**Calculated band gaps for crystals of space group R3**

For 10 crystals of space group R3, the band gaps were calculated with LDA. The calculations were done in SIESTA. The table shows the results. Before these calculations, all structures were relaxed with PBEsol. The mean atomic mass depends only on the chemical formula. It is therefore not a calculated property.

| crystal | band gap (eV) | mean atomic mass (u) |
|---|---|---|
| Ga3InO6 | 2.05 | 42.00 |
| Co3NiSi4 | 0.00 | 43.48 |
| Mg2SiGeO6 | 4.55 | 24.53 |
| Hf3Si3N8 | 2.64 | 52.27 |
| Li2TaNbO6 | 3.39 | 38.37 |
| Pd4Si3Ge | 0.00 | 72.82 |
| HfZn2SnO6 | 2.75 | 52.40 |
| IrRu3Ge4 | 0.00 | 98.24 |
| Pt3RuSi3Ge | 0.00 | 105.40 |
| Ru4Si3Ge | 0.17 | 70.15 |

A mean band gap of 3.19 eV is found for the 4 crystals that contain oxygen. The remaining crystals give a mean of 0.47 eV. Most crystals with a larger band gap show a lower mean atomic mass. This does not have to hold for every pair. One exception can be seen when Ru4Si3Ge is compared with Co3NiSi4. Ru4Si3Ge has the larger band gap, 0.17 eV against 0.00 eV. But its mean atomic mass is higher, 70.15 u against 43.48 u. Likewise, HfZn2SnO6 and Ga3InO6 go against the tendency. The band gap is larger for HfZn2SnO6 (2.75 eV) than for Ga3InO6 (2.05 eV). The mean atomic mass of HfZn2SnO6 (52.40 u) is nevertheless higher than that of Ga3InO6 (42.00 u).